The densities of states near the Fermi level of crystals that contain lanthanum from calculation

The table lists the calculated densities of states near the Fermi level of 19 crystals that contain lanthanum, obtained with r2SCAN in GPAW. All crystal structures were relaxed beforehand with PBE. Mean atomic masses are taken from the formulas, not from the calculations. Not all of these crystals are necessarily accessible in practice. Some exist only on paper, and the calculations do not settle this.

| crystal | DOS within 0.2 eV of the Fermi level (states/eV per atom) | mean atomic mass (u) |
|---|---|---|
| LaCeTa2Te2 (P4mm) | 1.386 | 149.35 |
| LaCeTa2Se2 (P4mm) | 1.197 | 133.15 |
| LaY4Mg5 (P4/mmm) | 1.143 | 61.61 |
| LaCeH6 (R-3m) | 1.065 | 35.63 |
| LaBi (CsCl type) | 0.627 | 173.94 |
| LaYAl4 (F-43m) | 0.610 | 55.96 |
| LaZrGa2Pb2 (Amm2) | 0.578 | 130.66 |
| LaTl3 (Cu3Au type) | 0.547 | 188.01 |
| LaPd2Ge2 (I4/mmm) | 0.517 | 99.40 |
| LaAl3Ni (I4mm) | 0.511 | 55.71 |
| LaNi2P2 (I4/mmm) | 0.367 | 63.65 |
| LaRuSi3 (I4mm) | 0.356 | 64.85 |
| LaIrPb3 (I4mm) | 0.343 | 190.55 |
| LaRhSi3 (I4mm) | 0.340 | 65.22 |
| LaPd2As2 (I4/mmm) | 0.308 | 100.32 |
| LaIrSi3 (I4mm) | 0.305 | 83.08 |
| LaPd2P2 (I4/mmm) | 0.290 | 82.74 |
| LaIrGe3 (I4mm) | 0.276 | 109.80 |
| LaAl3Au (I4mm) | 0.243 | 83.37 |

No clear relation between mean atomic mass and density of states near the Fermi level appears in these data.